For 19 crystals of space group P4/nmm, the elastic constant C11, Young's modulus and Grüneisen parameter were calculated with PBEsol. The calculations were run in VASP 6.6.1, and the results are collected in the table below.

| crystal | C11 (GPa) | Young's modulus (GPa) | Grüneisen parameter at 300 K |
|---|---|---|---|
| SrIF | 66.3 | 34 | 0.596 |
| PbIF | 60.4 | 31 | 0.726 |
| LiBeSb | 121.5 | 59 | 1.321 |
| RbLiS | 54.3 | 42 | 1.347 |
| KLiSe | 53.0 | 40 | 1.364 |
| KCdBi | 44.4 | 28 | 1.375 |
| NaZnAs | 101.4 | 60 | 1.412 |
| SrZnPF | 144.3 | 96 | 1.429 |
| NbWC | 476.8 | 404 | 1.581 |
| HfGeSe | 210.4 | 196 | 1.633 |
| HfGeS | 245.5 | 226 | 1.653 |
| HfGeTe | 171.8 | 167 | 1.659 |
| WMo | 519.8 | 365 | 1.685 |
| BaBrF | 70.9 | 50 | 1.781 |
| YAgSb2 | 129.5 | 98 | 1.850 |
| HfAu | 211.1 | 183 | 1.944 |
| BaAgSF | 111.0 | 74 | 1.955 |
| VRuN | 570.0 | 461 | 2.106 |
| TaRuN | 554.9 | 424 | 2.153 |

The Young's modulus ranges from 28 GPa for KCdBi to 461 GPa for VRuN. In general, the Young's modulus rises with the elastic constant C11, though not in every case. The tendency does not hold for SrIF and RbLiS. Of the two, SrIF has the higher elastic constant C11, at 66.3 GPa compared with 54.3 GPa. Its Young's modulus, however, is lower: 34 GPa compared with 42 GPa. In the sequence HfGeS 226 GPa, HfGeSe 196 GPa, HfGeTe 167 GPa, each replacement down the group lowers the Young's modulus. A mean Young's modulus of 57 GPa is found for the 5 crystals that contain fluorine. The rest of the table gives a mean of 197 GPa.